Minimum direct gap and volume per atom for a set of crystals of space group Pnma

The table lists the minimum direct gap and volume per atom of 9 crystals of space group Pnma, calculated with r2SCAN in VASP. The mean atomic mass is not a calculated result but follows from the formula.

```json
[
  {"crystal": "RbPbBr3", "minimum direct gap (eV)": 3.34, "mean atomic mass (u)": 106.48, "volume per atom (Å³)": 36.04},
  {"crystal": "BiSeI", "minimum direct gap (eV)": 1.89, "mean atomic mass (u)": 138.28, "volume per atom (Å³)": 35.07},
  {"crystal": "SrCaSi", "minimum direct gap (eV)": 0.70, "mean atomic mass (u)": 51.93, "volume per atom (Å³)": 30.35},
  {"crystal": "NbTlS3", "minimum direct gap (eV)": 0.67, "mean atomic mass (u)": 78.69, "volume per atom (Å³)": 23.56},
  {"crystal": "FeSb2S4", "minimum direct gap (eV)": 0.98, "mean atomic mass (u)": 61.09, "volume per atom (Å³)": 20.36},
  {"crystal": "TaVO5", "minimum direct gap (eV)": 2.53, "mean atomic mass (u)": 44.56, "volume per atom (Å³)": 16.53},
  {"crystal": "SrZrO3", "minimum direct gap (eV)": 4.28, "mean atomic mass (u)": 45.37, "volume per atom (Å³)": 13.93},
  {"crystal": "GaInO3", "minimum direct gap (eV)": 2.46, "mean atomic mass (u)": 46.51, "volume per atom (Å³)": 10.58},
  {"crystal": "AlGaO3", "minimum direct gap (eV)": 3.56, "mean atomic mass (u)": 28.94, "volume per atom (Å³)": 9.27}
]
```

The largest volume per atom in the table belongs to RbPbBr3, 36.04 Å³, the smallest to AlGaO3, 9.27 Å³. Crystals with a larger volume per atom mostly have a higher mean atomic mass as well. TaVO5 and GaInO3 run against this: TaVO5 has the larger volume per atom (16.53 Å³ against 10.58 Å³), yet its mean atomic mass is lower (44.56 u against 46.51 u). The mean volume per atom is 12.58 Å³ among the 4 crystals that contain oxygen and 29.08 Å³ among the rest.